# Sheets that contain bismuth: effective electron mass and band gap

Each row is one of 10 sheets that contain bismuth. The columns hold effective electron mass and band gap. The values come from LDA calculations run in VASP.

| crystal | form | electron mass (mₑ) | band gap (eV) |
|---|---|---|---|
| Bi2Te2S | 2 layers | 0.07 | 0.46 |
| Bi2Te3 | 3 layers | 0.07 | 0.33 |
| GeBi2Te4 | 2 layers | 0.09 | 0.48 |
| SnBi2Te4 | single layer | 0.09 | 0.68 |
| Bi2TeSeS | single layer | 0.09 | 0.89 |
| SnBiSbTe4 | single layer | 0.10 | 0.61 |
| ScBi3Te2Se2S2 | single layer | 0.16 | 1.12 |
| InGeBiS4 | single layer | 0.18 | 0.32 |
| ScBiTeSeS | single layer | 0.38 | 0.48 |
| Sc3BiTe2Se2S2 | single layer | 0.44 | 0.39 |

The 3 crystals that contain scandium have a mean effective electron mass of 0.33 mₑ. The others have a mean of 0.10 mₑ. The effective electron mass does not follow the band gap in any clear way here.